Computed values for crystals that contain aluminium: c-axis phonon-limited resistivity at 300 K, volume per atom, electron–phonon coupling constant and c-axis product of resistivity and mean free path

This table lists the c-axis phonon-limited resistivity at 300 K, volume per atom, electron–phonon coupling constant and c-axis product of resistivity and mean free path of 13 crystals that contain aluminium. All values were calculated with r2SCAN in the unnamed plane-wave code.

```
crystal            c-axis phonon-limited resistivity at 300 K (μΩ cm)  volume per atom (Å³)  electron–phonon coupling λ  c-axis product of resistivity and mean free path (×10⁻¹⁶ Ω m²)
AlGaCo2 (P4/mmm)                                                 6.04                  11.4                         0.1                                                          20.884
Al2PtRu (P4/mmm)                                                 3.73                  13.6                         0.1                                                          17.976
Al3Rh2Ru (P4/mmm)                                                4.64                  13.2                         0.2                                                          19.288
AlNi (WC type)                                                   2.67                  12.2                         0.2                                                           6.429
Al3Co2Ru (P4/mmm)                                                5.67                  12.0                         0.2                                                          20.369
AlGaIr2 (P4/mmm)                                                 9.20                  13.6                         0.2                                                          22.076
Ti2AlC (R-3m)                                                   51.45                  13.9                         0.2                                                          63.211
Al2CoRu (P4/mmm)                                                 5.58                  12.3                         0.2                                                          13.668
Ta2Al3Pt (R-3m)                                                 15.70                  15.4                         0.2                                                          15.104
AlCu3 (P4/mmm)                                                   3.95                  12.1                         0.3                                                           7.364
BaMgAl3 (I-4m2)                                                 43.22                  25.2                         0.3                                                          33.007
Al2Ru (P4/mmm)                                                  12.99                  16.7                         0.3                                                          12.928
BaAlGa (P-6m2)                                                 199.51                  30.0                         0.5                                                          74.801
```

The c-axis phonon-limited resistivity at 300 K and the c-axis product of resistivity and mean free path tend to rise together in this table. A crystal with a higher c-axis phonon-limited resistivity at 300 K will most often have a larger c-axis product of resistivity and mean free path. A few may break the pattern. Here is a case that breaks the rule. Al2Ru has a c-axis phonon-limited resistivity at 300 K of 12.99 μΩ cm, Al3Rh2Ru one of 4.64 μΩ cm. So the c-axis phonon-limited resistivity at 300 K is higher for Al2Ru. Its c-axis product of resistivity and mean free path is 12.928 ×10⁻¹⁶ Ω m², though, and that is smaller than 19.288 ×10⁻¹⁶ Ω m² for Al3Rh2Ru. In this set, BaAlGa has the highest c-axis phonon-limited resistivity at 300 K: 199.51 μΩ cm. AlNi lies at the other end, with 2.67 μΩ cm.